For this exercise we computed the minimum direct gaps of 19 crystals of space group R-3 with LDA (VWN), using FLEUR MaX-R8.1, and collected the results in the following table. Before these calculations, all structures were relaxed with a different method, r2SCAN. Unlike the other columns, the mean atomic mass was not calculated but simply follows from the formula of each crystal.

```
crystal    mean atomic mass (u)  minimum direct gap (eV)
NaAsF6                    26.49                      5.6
NaSbF6                    32.34                      5.2
ScAl3O6                   22.19                      5.1
Al3GaO6                   24.67                      4.9
La2MgGeO6                 47.07                      4.4
HfZnO3                    58.37                      4.1
Al3InO6                   29.18                      3.9
Ba2LaTaO6                 69.05                      3.7
NbGaF6                    34.58                      3.4
La2MgTiO6                 44.60                      3.3
LuSbO3                    68.95                      3.2
NaBiF6                    43.24                      3.0
La2TiZnO6                 48.71                      3.0
HfCdO3                    67.78                      3.0
CdTiO3                    41.65                      3.0
AlInO3                    37.96                      2.8
BiSbO3                    75.75                      2.4
La2TiPbO6                 62.89                      2.1
NbGaBr6                   80.26                      0.8
```

As a rule, though not without exceptions, the crystals whose minimum direct gap is larger are those whose mean atomic mass is lower. You can see an exception in Ba2LaTaO6 and AlInO3: Ba2LaTaO6 has the larger minimum direct gap of the two, 3.7 eV compared with 2.8 eV, and still its mean atomic mass (69.05 u) is higher than that of AlInO3 (37.96 u). Another counterexample is found in HfZnO3 and CdTiO3, since HfZnO3 has the larger minimum direct gap of the two (4.1 eV, compared with 3.0 eV for CdTiO3) and yet its mean atomic mass, 58.37 u, is higher than the 41.65 u of CdTiO3. Going down the group in NaAsF6 5.6 eV, NaSbF6 5.2 eV, NaBiF6 3.0 eV, the minimum direct gap decreases from one member to the next.